Calculated density of states near the Fermi level and maximum atomic spin moment of point defects in crystals that contain iron

The density of states near the Fermi level and maximum atomic spin moment of 15 point defects in crystals that contain iron were calculated with PBE. The program was VASP. The results are in the table.

```
crystal	crystal structure	defect	DOS within 0.4 eV of the Fermi level (states/eV per atom)	max. spin moment of an atom (μB)
SrFeO3	cubic perovskite	25% La	0.296	2.811
FeNiB2	Amm2	Ga-doped, cell of 24 atoms	0.448	1.269
FeCoB2	Pmn2_1	Co-on-B antisite (site 2 of 2), cell of 32 atoms	0.723	1.611
Fe3Ge	Cu3Au type	Fe vacancy, cell of 31 atoms	0.774	2.243
FeSn	P6/mmm	Sb-doped, cell of 36 atoms	0.793	2.074
Fe4Co3Ni	Im-3m	Ni vacancy, cell of 31 atoms	0.825	2.808
Fe7Co6Ni	P2/m	Co-on-Fe antisite (site 3 of 4), cell of 28 atoms	0.842	2.794
Ti4CrFe2Ni	R3m	Cr-on-Ni antisite, cell of 32 atoms	0.880	1.534
Fe4CoNi3	Cmmm	Ni vacancy (next to 2 Co, 8 Fe and 2 Ni), cell of 31 atoms	0.951	2.685
Fe5Co2	Fmmm	12.5% Pt, +1.2% biaxial strain in the (001) plane	0.957	2.662
MnFe2Pt	Pmm2	12.5% Pb	0.960	3.314
Fe4AsP	P4mm	25% Zn	0.972	2.181
FeNi2	I4/mmm	Ru-doped, cell of 27 atoms	1.078	2.708
FeNi4	I4/m	Fe-on-Ni antisite, cell of 30 atoms	1.122	2.793
FeCo2Ni	Cmmm	25% Al	1.136	2.556
```

Of all the crystals, FeCo2Ni with 25% Al has the highest density of states near the Fermi level. It is 1.136 states/eV per atom. At the other end stands SrFeO3 with 25% La, with 0.296 states/eV per atom. In this table, knowing the density of states near the Fermi level does not tell us much about the maximum atomic spin moment.